This table contains 11 crystals that contain silver together with their formation energy, mean nearest-neighbour distance and Fermi velocity, each calculated with PBEsol as implemented in SIESTA.

| crystal | structure | formation energy (eV/atom) | mean nearest-neighbour distance (Å) | mean Fermi velocity (×10⁵ m/s) |
|---|---|---|---|---|
| NiCu2Ag | F-43m | 0.1795 | 2.532 | 5.9 |
| CuAg | P4/nmm | 0.0720 | 2.569 | 11.2 |
| AlCuAg | Imm2 | -0.1255 | 2.599 | 11.1 |
| LiAg | Cmcm | -0.1282 | 2.642 | 9.6 |
| NiAgAu2 | F-43m | 0.1756 | 2.713 | 5.8 |
| Li2AgSb | Heusler | -0.4281 | 2.801 | 6.6 |
| CuAg2Sn | Heusler | 0.0947 | 2.813 | 12.3 |
| AgAu3 | Cu3Au type | -0.0487 | 2.885 | 10.0 |
| Ag2AuSn | F-43m | -0.0590 | 2.893 | 10.6 |
| AgSn | WC type | 0.0882 | 2.978 | 12.3 |
| YAg | Cmcm | -0.3221 | 2.981 | 3.2 |

In this set of crystals, the formation energy does not follow the Fermi velocity in any clear way. Grouping the table by whether the crystals contain tin gives a mean Fermi velocity of 11.7 ×10⁵ m/s for those 3 crystals and 7.9 ×10⁵ m/s for the others.